This entry collects mean nearest-neighbour distance and density for 10 crystals that contain tin. The values come from r2SCAN calculations carried out in VASP.

| crystal | mean nearest-neighbour distance (Å) | density (g/cm³) |
|---|---|---|
| Si2GeSnO8 (P3m1) | 1.65 | 2.54 |
| MgSnO3 (cubic perovskite) | 2.16 | 5.02 |
| HfSnTeSe2S (P1) | 2.50 | 5.02 |
| Mg2GeSnO6 (R3) | 1.95 | 5.37 |
| GeSn3 (Cc) | 2.67 | 6.11 |
| Cu2HgSnSe4 (I-42m) | 2.47 | 6.40 |
| SnPbTe2 (R3m) | 3.07 | 6.83 |
| Cr3Sn (P6_3/mmc) | 2.44 | 8.08 |
| Nb3Sn (Cu3Au type) | 2.98 | 8.83 |
| ThCoSn4 (Cmcm) | 2.77 | 9.05 |

Crystals with a higher density generally have a larger mean nearest-neighbour distance as well, though not without exception. Compare Cr3Sn and GeSn3: the density is higher for Cr3Sn (8.08 g/cm³ as opposed to 6.11 g/cm³), yet the mean nearest-neighbour distance of Cr3Sn is smaller, at 2.44 Å against 2.67 Å. The mean nearest-neighbour distance ranges from 1.65 Å for Si2GeSnO8 to 3.07 Å for SnPbTe2.

Some of the crystals here exist only on paper, and calculations of this sort cannot show which of them can be made.